Calculated change in volume per atom and distance to the site's neighbours for point defects in crystals that contain sulfur

The numbers below are calculated, not measured. They give change in volume per atom and distance to the site's neighbours for 13 point defects in crystals that contain sulfur, from PBE+D3(BJ) runs in VASP.

```
crystal	crystal structure	defect	change in volume (%)	mean distance to neighbours (Å)
Ta2PdSe2S4	Cm	25% Hf	1.413	2.631
MoS2	P6_3/mmc	Fe-doped, +2.4% biaxial strain in the (0001) plane, cell of 24 atoms	-0.594	2.346
Ga2SeS	P6_3mc	P-doped, −1.5% biaxial strain in the (0001) plane, cell of 32 atoms	-1.941	2.307
HfSnS4	P-3m1	Nb-doped, cell of 24 atoms	-2.139	2.501
Ti2Sn2Te3S5	Pm	10% Cl	2.081	2.724
NiPS3	C2/m	25% Mg	3.392	2.558
W2TeS3	R3m	16.7% Cl	1.129	2.579
Ga4SeS3	P3m1	Br-doped, −2.4% biaxial strain in the (0001) plane, cell of 32 atoms	-0.243	2.657
TiSnS4	P3m1	In-doped, cell of 24 atoms	-1.272	2.580
NbWSe3S	P3m1	V-doped, cell of 24 atoms	-0.385	2.496
Mo4Se7S	P3m1	8.33% Sb	2.498	2.670
TaMoS4	P-6m2	25% As, −1.2% biaxial strain in the (0001) plane	4.893	2.787
WMoSe3S	P3m1	Ta-doped, cell of 36 atoms	0.383	2.508
```

TaMoS4 with 25% As has the largest change in volume per atom, at 4.893 %. Nb-doped HfSnS4 has the smallest, at -2.139 %. Crystals with a larger change in volume per atom mostly have a larger distance to the site's neighbours as well. It's a tendency, not a rule. Compare NiPS3 with 25% Mg with Br-doped Ga4SeS3. NiPS3 with 25% Mg has a larger change in volume per atom (3.392 % against -0.243 %). Its distance to the site's neighbours, though, is smaller: 2.558 Å against 2.657 Å.